We consider 8 films that contain silicon. Their work function and density of states near the Fermi level were calculated at the r2SCAN level with the unnamed plane-wave code and are listed in the table. The geometries were taken from a preceding relaxation with PBE.

| crystal | crystal structure | film | work function (eV) | DOS within 0.2 eV of the Fermi level (states/eV per atom) |
|---|---|---|---|---|
| Si2GeC(100) | Pmn2_1 | 5.0 Å | 5.16 | 0.275 |
| Fe3Si(110) | Fm-3m | 9.9 Å | 4.75 | 0.740 |
| TiVSi2Ge2(110) | F222 | 6.3 Å | 4.71 | 0.552 |
| Si2Ge3Sn2C(010) | Cm | 9.7 Å | 4.59 | 0.272 |
| Ni3PdSi4(010) | P2_1/m | 3.4 Å | 4.58 | 0.579 |
| Ti3Co2NiSi3(110) | Amm2 | 5.2 Å | 4.09 | 0.877 |
| CaSi2(11-20) | R-3m | 5.8 Å | 3.69 | 0.424 |
| LaSiGe(100) | I-4m2 | 6.4 Å | 3.51 | 0.517 |

The data give no clear sign that the density of states near the Fermi level depends on the work function.